Minimum direct gaps of crystals that contain barium

The following 10 crystals that contain barium were calculated with PBEsol in ABINIT, and the table reports their minimum direct gaps. All calculations start from structures relaxed with PBE. Of the quantities listed, the mean atomic mass is the one determined by the formula and not by the calculations.

| crystal | minimum direct gap (eV) | mean atomic mass (u) |
|---|---|---|
| BaZrAg2Te4 (Cmm2) | 1.517 | 119.34 |
| Ba2HfO4 (I4/mmm) | 3.558 | 73.88 |
| Ba2LuNbO6 (Fm-3m) | 2.941 | 63.85 |
| BaO2 (I4/mmm) | 2.129 | 56.44 |
| Ba2YNbO6 (Fm-3m) | 2.939 | 55.25 |
| Ba2TiSnO6 (P4/mmm) | 1.853 | 53.72 |
| Ba2NbAlO6 (P4/mmm) | 0.805 | 49.05 |
| BaTiO3 (R-3) | 3.540 | 46.64 |
| BaCaZr2O6 (P4/mmm) | 3.216 | 45.59 |
| BaMgTi2O6 (Pmm2) | 3.019 | 35.34 |

The minimum direct gaps range from 0.805 eV for Ba2NbAlO6 to 3.558 eV for Ba2HfO4. The minimum direct gaps and mean atomic masses listed here do not follow each other in any evident way.